Calculated density, lattice parameter c and band gap of crystals of space group R3c

In this example we consider 10 crystals of space group R3c. For each of them the density, lattice parameter c and band gap were calculated at the r2SCAN+D3(BJ)-ATM level using the unnamed plane-wave code, and the results are collected in the following table.

```
crystal  density (g/cm³)    c (Å)  band gap (eV)
ZnSiO3             5.644  12.3240            4.6
ZnGeO3             6.553  13.0197            2.5
ScAlO3             4.112  13.1076            5.3
AlInO3             6.239  13.2856            3.2
ScGaO3             5.129  13.7064            4.7
LiTaO3             7.514  13.7729            4.4
ZnSnO3             6.895  13.9874            2.0
ScInO3             5.677  14.4229            3.5
LiTaS3             5.014  16.7336            1.1
LiNbS3             3.400  16.9409            1.0
```

The density ranges from 3.400 g/cm³ for LiNbS3 to 7.514 g/cm³ for LiTaO3. If we compare lattice parameter c and density, no consistent pattern emerges in this set. The series ScAlO3 4.112 g/cm³, ScGaO3 5.129 g/cm³, ScInO3 5.677 g/cm³ is instructive. Only one element changes, moving down a group of the periodic table, and the density rises at every step. For ZnGeO3 the lattice parameter c is 13.0197 Å and for ScAlO3 it is 13.1076 Å, almost the same value. The density, on the other hand, is 6.553 g/cm³ for ZnGeO3 and 4.112 g/cm³ for ScAlO3.